**Calculated band gap and electron affinity of films with (001) faces**

The table below gives the band gap and electron affinity of 8 films with (001) faces. I calculated all values with PBE in CP2K. The structures used here had previously been relaxed with r2SCAN.

| crystal | crystal structure | film | band gap (eV) | electron affinity (eV) |
|---|---|---|---|---|
| Al2Si2O7(001) | C2/c | 4.4 Å | 3.734 | 2.366 |
| GeSnO4(001) | I4_1/a | 8.0 Å | 1.339 | 6.407 |
| GeO2(001) | P4_12_12 | 7.2 Å | 2.252 | 5.774 |
| Ag4WO4(001) | I4/mmm | 9.7 Å | 1.467 | 3.830 |
| HfO2(001) | Pnma | 9.8 Å | 3.848 | 3.886 |
| SnO2(001) | Pbcn | 5.3 Å | 0.899 | 6.260 |
| Ag2CO3(001) | P2_1/m | 14.8 Å | 0.816 | 5.495 |
| RbCl(001) | rock salt | 6.7 Å | 4.786 | 1.196 |

Among these crystals, the band gap reaches its maximum of 4.786 eV for RbCl(001) and its minimum of 0.816 eV for Ag2CO3(001). A larger electron affinity usually goes with a smaller band gap in this table. Compared with Ag2CO3(001), GeSnO4(001) has a larger electron affinity, 6.407 eV against 5.495 eV. Its band gap, however, is larger: 1.339 eV for GeSnO4(001) and 0.816 eV for Ag2CO3(001). Ag4WO4(001) and HfO2(001) have nearly the same electron affinity (3.830 eV and 3.886 eV), yet their band gaps differ clearly: 1.467 eV against 3.848 eV.